**Results for crystals of space group Cm that contain selenium: density and mean nearest-neighbour distance**

In UPET, we ran PET-OMat-S calculations on 8 crystals of space group Cm that contain selenium. The table holds the resulting density and mean nearest-neighbour distance. You do not need a calculation for the mean atomic mass: it is determined by the formula alone.

| crystal | mean atomic mass (u) | density (g/cm³) | mean nearest-neighbour distance (Å) |
|---|---|---|---|
| Li3Fe3Se4 | 50.42 | 4.24 | 2.4985 |
| Ti2NiSe2S2 | 53.78 | 5.16 | 2.4278 |
| Be2TeSe | 56.15 | 4.68 | 2.2975 |
| TiSnSe2S2 | 64.77 | 4.46 | 2.4983 |
| Zn2TeSe | 84.33 | 5.27 | 2.5429 |
| Ge2TeSe | 87.96 | 5.56 | 2.7229 |
| PtSn3Se7S | 94.67 | 5.88 | 2.5863 |
| Sn2TeSe | 111.00 | 6.00 | 2.9622 |

If you compare the mean nearest-neighbour distance and the mean atomic mass column, you will see that a larger mean nearest-neighbour distance mostly goes with a higher mean atomic mass. One exception is Li3Fe3Se4, whose mean nearest-neighbour distance of 2.4985 Å is larger than the 2.2975 Å of Be2TeSe, whilst its mean atomic mass, 50.42 u, is lower than 56.15 u.